# Calculated values for crystals of three elements: effective electron mass, density and volume per atom

For 9 crystals of three elements, the effective electron mass, density and volume per atom were computed with VASP 6.6.1 using PBEsol. The values are collected in the table below.

<table>
<tr><th>crystal</th><th>electron mass (mₑ)</th><th>density (g/cm³)</th><th>volume per atom (Å³)</th></tr>
<tr><td>TaRuBi (half-Heusler)</td><td>0.20</td><td>13.462</td><td>20.19</td></tr>
<tr><td>TaNbN2 (Imm2)</td><td>0.45</td><td>11.768</td><td>10.65</td></tr>
<tr><td>SiGe4Sn (C2)</td><td>0.07</td><td>5.633</td><td>21.48</td></tr>
<tr><td>LaScSe3 (P3m1)</td><td>1.35</td><td>5.484</td><td>25.48</td></tr>
<tr><td>Zn4CdSe5 (R3m)</td><td>0.08</td><td>5.432</td><td>23.50</td></tr>
<tr><td>MgCd2Te3 (Imm2)</td><td>0.10</td><td>5.154</td><td>33.94</td></tr>
<tr><td>Ge2SiN4 (Cc)</td><td>0.29</td><td>5.083</td><td>10.70</td></tr>
<tr><td>Na4LiF5 (R-3m)</td><td>0.61</td><td>2.800</td><td>11.50</td></tr>
<tr><td>KHCl2 (I4/mcm)</td><td>0.42</td><td>1.996</td><td>23.09</td></tr>
</table>

Ordering the crystals by effective electron mass does not bring any clear order into their values of volume per atom. Within this set, LaScSe3 shows the largest effective electron mass and SiGe4Sn the smallest.